Calculated electron affinity and band gap for films with (11-20) faces

Calculations with r2SCAN in GPAW gave the electron affinity and band gap of the 6 films with (11-20) faces listed here. Structural relaxation had been carried out earlier with a different method, PBE.

| crystal | crystal structure | film | electron affinity (eV) | band gap (eV) |
|---|---|---|---|---|
| In2B2SbP3(11-20) | – | 7 Å, Sb at the surface | 4.26 | 0.56 |
| InBP2(11-20) | – | 7 Å, P at the surface | 4.21 | 0.80 |
| Li4CdP2(11-20) | R-3m | 6.6 Å | 3.21 | 1.15 |
| AlGaB2N4(11-20) | P3m1 | 7.2 Å | 2.81 | 2.43 |
| BaCd2TeC(11-20) | P3m1 | 4.4 Å | 2.61 | 0.81 |
| BN(11-20) | wurtzite | 7.7 Å | 2.35 | 4.54 |

Crystals with a larger electron affinity tended to have a smaller band gap. Not every crystal followed this tendency. Li4CdP2(11-20), with an electron affinity of 3.21 eV, had a larger electron affinity than BaCd2TeC(11-20) (2.61 eV), yet its band gap of 1.15 eV was larger than the 0.81 eV of BaCd2TeC(11-20). BN(11-20) showed the largest band gap in the table (4.54 eV), while the smallest band gap, 0.56 eV, was found for In2B2SbP3(11-20). Averaged over the 3 crystals that contain phosphorus, the band gap was 0.84 eV, and over the rest 2.59 eV.